Table of volume per atom and effective electron mass for crystals of space group Cm

The table lists volume per atom and effective electron mass for 9 crystals of space group Cm. All values were calculated with LDA in CP2K. Volumes from LDA are usually slightly smaller than measured. As a result, the densities are slightly too high.

| crystal | volume per atom (Å³) | electron mass (mₑ) |
|---|---|---|
| ZnSnO2 | 15.49 | 0.22 |
| AlGaIn2S6 | 20.36 | 0.17 |
| Mg3ZnSe4 | 24.85 | 0.15 |
| Mo4Te4Se3S | 22.00 | 0.56 |
| Al2GaSb2P | 25.10 | 0.23 |
| ZnPbSe2 | 26.23 | 0.14 |
| SiGeN2O | 12.37 | 0.53 |
| Zn3Al3Sb2AsSe3 | 24.06 | 0.10 |
| AlCuI3Br | 28.48 | 0.61 |

In this table, the volume per atom and the effective electron mass show no clear relation. Of all crystals in the table, AlCuI3Br has the largest volume per atom, with 28.48 Å³. SiGeN2O has the smallest, with 12.37 Å³.